The table lists density and volume per atom for 15 crystals of four elements, calculated with SevenNet-l3i5 in SevenNet 0.13.0. The mean atomic mass follows directly from the composition and was not calculated.

| crystal | structure | density (g/cm³) | volume per atom (Å³) | mean atomic mass (u) |
|---|---|---|---|---|
| Li2GeTeO6 | R3 | 5.3 | 9.80 | 31.0 |
| Li2NbBiO6 | R-3 | 5.8 | 11.73 | 41.2 |
| MnCoSn2O6 | R3 | 6.1 | 12.14 | 44.7 |
| ZnCdCu2O4 | Pm | 5.8 | 13.13 | 46.1 |
| HfSiSn2O8 | Pmmm | 6.8 | 11.60 | 47.7 |
| La2CoCuO6 | R-3 | 6.9 | 11.95 | 49.6 |
| Fe2RuBiO6 | R3 | 7.0 | 12.29 | 51.8 |
| HfTiN2O | Cc | 7.7 | 11.66 | 54.1 |
| CoPtRuSi6 | Imm2 | 6.6 | 14.56 | 58.2 |
| Al2CoCuRu2 | Cmmm | 8.1 | 12.86 | 63.1 |
| Zr2NbWC4 | C2/m | 8.8 | 11.97 | 63.4 |
| GaIn3AsN3 | Amm2 | 6.2 | 17.67 | 66.4 |
| BaAg2SnS4 | I222 | 4.8 | 26.16 | 75.0 |
| TaWMoP3 | Amm2 | 10.1 | 15.13 | 92.3 |
| Hg3TeSeS | P3m1 | 7.4 | 31.57 | 140.1 |

Where the mean atomic mass is higher, the volume per atom is usually larger too. Compare HfTiN2O and MnCoSn2O6: the mean atomic mass is higher for HfTiN2O (54.1 u, against 44.7 u), but the volume per atom is smaller (11.66 Å³, against 12.14 Å³).